We report here the band gap and mean nearest-neighbour distance of 13 single layers. Each value comes from an RPBE calculation run in GPAW.

| crystal | band gap (eV) | mean nearest-neighbour distance (Å) |
|---|---|---|
| InSbSe3 | 0.74 | 2.812 |
| TiSe2 | 0.00 | 2.586 |
| MnBi2Te4 | 0.74 | 3.027 |
| GaSbSe3 | 0.54 | 2.724 |
| MoTeSe | 1.20 | 2.625 |
| YClO | 5.20 | 2.527 |
| BiClO | 2.74 | 2.610 |
| SnSeS | 1.06 | 2.674 |
| ScInTe3 | 0.54 | 2.851 |
| ReTe2 | 0.00 | 2.715 |
| TiTeS | 0.00 | 2.561 |
| HfSeO | 1.26 | 2.341 |
| ReMoS4 | 0.00 | 2.404 |

The mean nearest-neighbour distance is almost equal for TiSe2 (2.586 Å) and BiClO (2.610 Å), whereas the band gap is 0.00 eV for the former and 2.74 eV for the latter. For these crystals, knowing the mean nearest-neighbour distance says little about the band gap. If the table is split into the 3 crystals that contain oxygen and the remainder, the mean band gap is 3.07 eV in the first group and 0.48 eV in the second.